Crystals of space group R3m that contain tin: density and mean nearest-neighbour distance

For 20 crystals of space group R3m that contain tin, the table gives the density and mean nearest-neighbour distance as obtained from PBE calculations carried out with CP2K. The column with the mean atomic mass is taken from the formula of each crystal rather than computed.

```
crystal     mean atomic mass (u)  density (g/cm³)  mean nearest-neighbour distance (Å)
CdSnTe3                   122.78              6.5                                3.016
HgSnBi2                   184.31              7.5                                2.951
Ag3Au3Sn2                 143.99             12.0                                2.918
GeSn4Te2S3                 89.88              5.4                                2.895
CuSnTeSe                   97.21              6.7                                2.804
SrSnS3                     60.50              4.0                                2.796
CaZrPd2Sn2                 96.93              6.7                                2.783
MgSnSeS                    63.51              4.5                                2.782
ZnSnTeSe                   97.67              5.5                                2.744
Li2CdSi2Sn                 50.20              4.0                                2.642
ZnSnAsP                    72.50              4.8                                2.500
Si2Ge5Sn                   67.25              4.5                                2.473
Si3Sn                      50.74              3.5                                2.448
Si4Ge3Sn                   56.12              4.0                                2.431
Si7Sn                      39.41              3.0                                2.388
Si9Sn                      37.15              2.8                                2.382
GeSn2C                     80.52              5.8                                2.364
SrSnO2                     59.58              5.0                                2.251
CaSnO2                     47.70              4.5                                2.222
Si4Ge2SnC3                 41.23              4.3                                2.021
```

If the crystals are compared in pairs, the one with the larger mean nearest-neighbour distance mostly has the higher mean atomic mass too. Li2CdSi2Sn and GeSn2C go against this trend. Li2CdSi2Sn has the larger mean nearest-neighbour distance of the two (2.642 Å against 2.364 Å), yet its mean atomic mass, 50.20 u, is lower than that of GeSn2C, 80.52 u. Of the crystals listed, CdSnTe3 has the largest mean nearest-neighbour distance, 3.016 Å, and Si4Ge2SnC3 the smallest, 2.021 Å.